MACE calculations at the MACE-MPA-0+D3(BJ) level gave the change in volume per atom and distance to the site's neighbours of the 8 point defects in crystals that contain nitrogen listed here.

\begin{tabular}{lrrrr}
\hline
crystal & crystal structure & defect & change in volume (\%) & mean distance to neighbours (Å) \\
\hline
YSc3Al2N6 & C2 & Cd-doped, cell of 36 atoms & 2.326 & 2.36 \\
Sc3AlN4 & R-3m & Cd-doped, cell of 32 atoms & 3.540 & 2.28 \\
GaN & wurtzite & Eu-doped, cell of 36 atoms & 3.046 & 2.26 \\
ScAlGa2N4 & P-42m & Ge-doped, cell of 32 atoms & -0.254 & 1.89 \\
LiGe2N3 & Cmc2\_1 & C-doped, cell of 36 atoms & 0.856 & 1.86 \\
MgSiN2 & Pna2\_1 & 6.25\% O & 0.650 & 1.84 \\
Si2GeN4 & Pm & 6.25\% C & 1.111 & 1.80 \\
Si2Ge3SnN8 & Pm & B-doped, cell of 28 atoms & -4.322 & 1.58 \\
\hline
\end{tabular}

The change in volume per atom ranges from −4.322 % for B-doped Si2Ge3SnN8 to 3.540 % for Cd-doped Sc3AlN4. The distance to the site's neighbours tends to be larger where the change in volume per atom is larger.

Compare Si2GeN4 with 6.25% C and Ge-doped ScAlGa2N4: the change in volume per atom is 1.111 % against −0.254 %, the distance to the site's neighbours 1.80 Å against 1.89 Å, so Si2GeN4 with 6.25% C combines a larger change in volume per atom with a distance to the site's neighbours that is smaller. The change in volume per atom averages −0.854 % over the 3 crystals that contain silicon and 1.903 % over all others.